Computed ionisation energy, band gap and electron affinity of films with (100) faces

Here are ionisation energy, band gap and electron affinity for 19 films with (100) faces. The calculations used HSE06@PBE and were carried out in GPAW. The structures used here come from an earlier relaxation with PBEsol.

| crystal | crystal structure | film | ionisation energy (eV) | band gap (eV) | electron affinity (eV) |
|---|---|---|---|---|---|
| SiGe(100) | Imm2 | 7.9 Å, H-capped | 4.98 | 1.9 | 3.091 |
| ZnO(100) | P4_2/mnm | 8.3 Å | 7.16 | 2.9 | 4.282 |
| Ga5As3P2(100) | Imm2 | 5.9 Å | 5.52 | 0.8 | 4.703 |
| MgZnO2(100) | Pmn2_1 | 8.2 Å | 7.21 | 3.9 | 3.289 |
| In2SeS(100) | Pmn2_1 | 8.1 Å | 5.79 | 1.5 | 4.251 |
| LaNbSi2O8(100) | I-4m2 | 10.3 Å | 8.11 | 4.4 | 3.707 |
| Mg3H2Cl4(100) | I4/mmm | 14.6 Å | 8.27 | 5.2 | 3.054 |
| Al2InP3(100) | I-4m2 | 5.9 Å | 5.88 | 1.1 | 4.804 |
| Sr2ZrHfO6(100) | I4/m | 8.6 Å | 7.12 | 5.3 | 1.849 |
| Al2GaAs2P(100) | Imm2 | 4.0 Å | 5.97 | 2.6 | 3.396 |
| HfSiO4(100) | P4/nbm | 5.0 Å | 8.75 | 6.3 | 2.414 |
| BiSbSe3(100) | Pnma | 5.8 Å | 5.59 | 1.4 | 4.195 |
| Zn3Se2S(100) | Cmc2_1 | 5.9 Å | 6.81 | 3.6 | 3.252 |
| Al2O3(100) | – | 12 Å, Al at the surface | 8.28 | 6.2 | 2.072 |
| MgF2(100) | rutile | 9.3 Å | 11.36 | 8.7 | 2.617 |
| BaZrS3(100) | Pnma | 10.6 Å | 6.42 | 2.1 | 4.314 |
| YNbO4(100) | P2_1 | 5.1 Å | 7.93 | 4.5 | 3.397 |
| Ga2AsP(100) | P-4m2 | 5.9 Å | 5.48 | 0.8 | 4.690 |
| Ga2O3(100) | C2/m | 17.9 Å | 8.39 | 4.0 | 4.408 |

The band gaps mostly follow the ionisation energies. A crystal with a higher ionisation energy usually has a larger band gap. Compare Ga2O3(100) with Sr2ZrHfO6(100). The ionisation energy of Ga2O3(100), 8.39 eV, is higher than the 7.12 eV of Sr2ZrHfO6(100). The band gap of Ga2O3(100), 4.0 eV, is smaller than the 5.3 eV of Sr2ZrHfO6(100). This goes against the tendency. The ionisation energy ranges from 4.98 eV for SiGe(100) to 11.36 eV for MgF2(100). The 3 crystals that contain magnesium have a mean ionisation energy of 8.95 eV. The others have a mean of 6.76 eV.